Listed below are 10 crystals that contain molybdenum together with their density of states near the Fermi level, minimum optical phonon frequency, Debye temperature and Young's modulus. Each value is the result of a PBEsol calculation performed in the unnamed plane-wave code.

```
crystal            DOS within 0.2 eV of the Fermi level (states/eV per atom)  min. optical phonon at Γ (cm⁻¹)  elastic Debye temperature (K)  Young's modulus (GPa)
Nb5Mo3 (P4/mmm)                                                          0.8                               59                          371.0                  202.7
HfTaMoC3 (Imm2)                                                          0.4                              112                          605.2                  506.7
PtIrWMo (Pmm2)                                                           0.5                              108                          431.8                  484.1
TiMoN2 (Pnnm)                                                            0.4                              161                          834.5                  530.8
Al5RhMo2 (P4/mmm)                                                        0.7                               93                          452.6                  176.8
MoSiGe (I4mm)                                                            0.1                              201                          632.6                  393.5
TiMoSi (Fmmm)                                                            0.8                              146                          574.2                  295.2
WMoSi2Ge2 (Amm2)                                                         0.1                              141                          577.8                  402.2
ZrHfMo2N4 (P2/m)                                                         0.3                              135                          673.2                  499.2
Ti3Al2Mo3 (R32)                                                          1.2                               98                          408.5                  162.3
```

The highest Debye temperature in the table belongs to TiMoN2 (834.5 K), the lowest to Nb5Mo3 (371.0 K). In general, the Debye temperature is higher where the minimum optical phonon frequency is higher, with some exceptions. The tendency does not hold for TiMoSi and HfTaMoC3: with 146 cm⁻¹ the minimum optical phonon frequency of TiMoSi is higher than the 112 cm⁻¹ of HfTaMoC3, while the Debye temperature of TiMoSi, 574.2 K, is lower than that of HfTaMoC3, 605.2 K.